Using CP2K with PBE, we obtained the minimum direct gap and volume per atom of 9 crystals of space group Cmm2, listed below.

```json
[
  {"crystal": "Al2In2SbP3", "minimum direct gap (eV)": 0.377, "volume per atom (Å³)": 25.82},
  {"crystal": "Si5GeSn2", "minimum direct gap (eV)": 0.313, "volume per atom (Å³)": 24.45},
  {"crystal": "TaCu3Se2S2", "minimum direct gap (eV)": 2.172, "volume per atom (Å³)": 22.62},
  {"crystal": "Si7Ge", "minimum direct gap (eV)": 0.551, "volume per atom (Å³)": 22.00},
  {"crystal": "WMoO6", "minimum direct gap (eV)": 1.073, "volume per atom (Å³)": 14.38},
  {"crystal": "HfSiSn2O8", "minimum direct gap (eV)": 1.549, "volume per atom (Å³)": 11.46},
  {"crystal": "TiSiSn2O8", "minimum direct gap (eV)": 1.869, "volume per atom (Å³)": 10.99},
  {"crystal": "ZrSi2GeO8", "minimum direct gap (eV)": 2.022, "volume per atom (Å³)": 9.78},
  {"crystal": "HfSi2GeO8", "minimum direct gap (eV)": 2.259, "volume per atom (Å³)": 9.63}
]
```

As a general tendency, the minimum direct gap is smaller in crystals whose volume per atom is larger. Compare TaCu3Se2S2 and HfSiSn2O8: the volume per atom is larger for TaCu3Se2S2 (22.62 Å³ against 11.46 Å³), while the minimum direct gap of TaCu3Se2S2 is larger (2.172 eV against 1.549 eV). The mean volume per atom comes to 11.25 Å³ across the 5 crystals that contain oxygen, and to 23.72 Å³ across the others. Calculations with PBE typically overestimate volumes slightly, so the densities are slightly underestimated.